Below are the work function and density of states near the Fermi level of 11 films that contain barium. They were calculated, not measured. The method was PBE, and the program was GPAW. Structures were not relaxed in this step. They had been relaxed beforehand with PBEsol.

```
crystal,crystal structure,film,work function (eV),DOS within 0.2 eV of the Fermi level (states/eV per atom)
BaCu2As2(101),I4/mmm,7.9 Å,4.293,0.458
BaIr2P2(101),I4/mmm,3.8 Å,4.465,1.041
BaGe3(10-11),P6_3/mmc,11.5 Å,3.607,0.240
BaPtSi3(100),I4mm,6.6 Å,3.624,0.491
BaNiS2(100),P4/nmm,8.7 Å,3.927,0.681
BaRu2As2(101),I4/mmm,7.8 Å,4.160,0.929
BaPd2As2(100),I4/mmm,8.9 Å,3.708,0.413
BaSr(010),Cmmm,16.8 Å,2.575,1.183
Ba2BiSb2(001),Immm,10.0 Å,1.481,0.518
BaCaSi2(001),–,"8 Å, Ba at the surface",2.110,0.513
BaSi2(11-20),P6/mmm,4.1 Å,3.303,0.380
```

BaIr2P2(101) has the largest work function of the table, 4.465 eV. Ba2BiSb2(001) has the smallest, 1.481 eV. The work function and the density of states near the Fermi level show no clear relation in this table.